Listed below are the calculated maximum atomic spin moment and gap between filled and empty levels of 19 point defects in crystals that contain oxygen. All values come from PBE+D3 calculations carried out in CP2K. Prior to the calculations, each crystal structure had been relaxed with PBE.

| crystal | crystal structure | defect | max. spin moment of an atom (μB) | gap between filled and empty levels (eV) |
|---|---|---|---|---|
| Si2GeO6 | C2 | 25% Al | 0.279 | 0.000 |
| InCuO2 | P6_3/mmc | In vacancy, cell of 31 atoms | 0.255 | 0.000 |
| Al3GaO6 | R3 | Ge-doped, cell of 40 atoms | 0.613 | 0.188 |
| BaSnO3 | Cmmm | Ba vacancy, −1.2% biaxial strain in the (110) plane, cell of 29 atoms | 0.159 | 0.000 |
| MgZn3O4 | P-43m | 16.7% Cu | 0.758 | 0.694 |
| Al2P3H3O9 | P6_3/m | N-doped, cell of 34 atoms | 0.859 | 1.156 |
| AlInO3 | R32 | 4.17% N | 0.800 | 0.793 |
| MgZn2O3 | P3m1 | Cu-doped, cell of 36 atoms | 0.745 | 1.069 |
| Zn2GeSnO6 | R3 | Zn-on-Ge antisite, cell of 40 atoms | 0.190 | 0.000 |
| Ba2I2O | Ibam | 25% Se | 0.780 | 0.180 |
| Al2O3 | R-3c | Zn-doped, cell of 40 atoms | 0.124 | 0.000 |
| GeSnO4 | Pnc2 | Sn vacancy, cell of 23 atoms | 0.597 | 0.000 |
| ZnCdSn2O6 | R3 | In-doped, cell of 40 atoms | 0.108 | 0.000 |
| Al2GaInO6 | R3 | Cd-doped, cell of 40 atoms | 0.122 | 0.000 |
| MgSO4 | Cmcm | 16.7% Cu | 0.794 | 1.876 |
| CaLaAlO4 | I4mm | Ca vacancy, cell of 34 atoms | 0.198 | 0.000 |
| SiO2 | P3_221 | N-doped, cell of 27 atoms | 0.910 | 1.065 |
| LiAlO2 | P4_12_12 | 6.25% N | 0.916 | 1.181 |
| Zn2SiO4 | I-42d | Zn-on-Si antisite, cell of 28 atoms | 0.372 | 0.000 |

The gap between filled and empty levels broadly follows the maximum atomic spin moment: where the maximum atomic spin moment is larger, the gap between filled and empty levels is mostly larger too. An exception is found in N-doped SiO2 and MgSO4 with 16.7% Cu: although the maximum atomic spin moment of N-doped SiO2 is larger (0.910 μB against 0.794 μB), its gap between filled and empty levels is smaller than that of MgSO4 with 16.7% Cu (1.065 eV against 1.876 eV). A further exception is AlInO3 with 4.17% N. Its maximum atomic spin moment of 0.800 μB is larger than the 0.745 μB of Cu-doped MgZn2O3, yet its gap between filled and empty levels, 0.793 eV, is smaller than that of Cu-doped MgZn2O3 (1.069 eV).